The following table holds volume per atom, density and formation energy of 17 crystals that contain sulfur, as computed with SevenNet-0+D3(BJ) in SevenNet. We take the mean atomic mass from the formula, not from the calculations.

| crystal | structure | mean atomic mass (u) | volume per atom (Å³) | density (g/cm³) | formation energy (eV/atom) |
|---|---|---|---|---|---|
| BaMgS2O7 | Ama2 | 30.70 | 12.6 | 4.05 | -1.901 |
| ZrTi3SO7 | Cm | 31.57 | 13.3 | 3.95 | -2.828 |
| MgMnS2 | P-4m2 | 35.84 | 21.5 | 2.77 | -1.083 |
| MgZn2S3 | C222 | 41.87 | 20.4 | 3.40 | -1.070 |
| CrMoS4 | P-6m2 | 46.03 | 16.3 | 4.68 | -0.879 |
| CaWS4 | I4_1/a | 58.69 | 23.3 | 4.19 | -1.060 |
| Zn7Se3S4 | R3m | 58.77 | 20.8 | 4.68 | -0.781 |
| Zr3HfS8 | I-42m | 59.05 | 20.1 | 4.88 | -1.548 |
| In2CuAgS4 | Ama2 | 66.16 | 22.6 | 4.86 | -0.470 |
| ZrHfS4 | I4_1/a | 66.33 | 20.1 | 5.48 | -1.550 |
| Hf2SnS6 | C2/m | 74.23 | 21.7 | 5.67 | -1.313 |
| Sn3Se4S2 | P-1 | 81.79 | 24.1 | 5.63 | -0.457 |
| BaSeS | Cc | 82.79 | 30.9 | 4.45 | -1.514 |
| HfPtS4 | P2/m | 83.64 | 18.8 | 7.38 | -0.999 |
| Hf3SeS5 | Cm | 86.08 | 21.8 | 6.56 | -1.641 |
| In4Te3S3 | P1 | 93.83 | 29.5 | 5.27 | -0.424 |
| Bi3SbS6 | R3m | 94.11 | 25.0 | 6.25 | -0.441 |

We see a general tendency for a higher density to go with a higher mean atomic mass. Zr3HfS8 and BaSeS do not fit the tendency. With the higher density (4.88 g/cm³ against 4.45 g/cm³), Zr3HfS8 still has the lower mean atomic mass (59.05 u against 82.79 u). Although the atoms of BaSeS are heavier than those of Zr3HfS8, BaSeS has the lower density. The reason is the volume per atom: 30.9 Å³ for BaSeS against 20.1 Å³ for Zr3HfS8. Density is the mean atomic mass divided by that volume. Likewise, the comparison of Hf2SnS6 with In4Te3S3 runs against the tendency. Hf2SnS6 has the higher density, 5.67 g/cm³ compared with 5.27 g/cm³, but its mean atomic mass of 74.23 u is lower than the 93.83 u we compute for In4Te3S3. In4Te3S3 is the less dense of the two although its atoms are heavier. They take up more room, 29.5 Å³ per atom against 21.7 Å³ for Hf2SnS6, and since density is the mean atomic mass over the volume per atom, that accounts for it. The density is highest for HfPtS4 (7.38 g/cm³) and lowest for MgMnS2 (2.77 g/cm³).